Below you will find 9 point defects in crystals that contain barium with their maximum shift of a host atom and outward shift of the neighbours, all of them computed with PBE in Quantum ESPRESSO.

| crystal | crystal structure | defect | max. shift of a host atom (Å) | mean outward shift of neighbours (Å) |
|---|---|---|---|---|
| BaCd2Sb2 | P-3m1 | Sb vacancy, cell of 29 atoms | 0.68 | −0.27 |
| BaTiO3 | Amm2 | O vacancy (next to 1 Ti), cell of 29 atoms | 0.33 | 0.33 |
| Ba2TaBiO6 | I4/m | O vacancy (5-fold site), cell of 29 atoms | 0.27 | 0.09 |
| BaO2 | I4/mmm | Ba vacancy, cell of 23 atoms | 0.23 | 0.08 |
| Ba2ScTaO6 | P4/mmm | O vacancy (next to 2 Sc), cell of 29 atoms | 0.17 | 0.10 |
| Ba2NbAlO6 | P4/mmm | O vacancy (next to 1 Al and 1 Nb), cell of 29 atoms | 0.15 | 0.12 |
| BaIn4Si3 | P4/mmm | In-on-Si antisite (8-fold site), cell of 32 atoms | 0.12 | 0.11 |
| Ba2ZrHfO6 | P4/mmm | O vacancy (next to 1 Hf and 1 Zr), cell of 29 atoms | 0.08 | 0.03 |
| BaZrO3 | cubic perovskite | O vacancy, cell of 39 atoms | 0.05 | 0.04 |

The maximum shift of a host atom does not follow the outward shift of the neighbours in any obvious pattern here.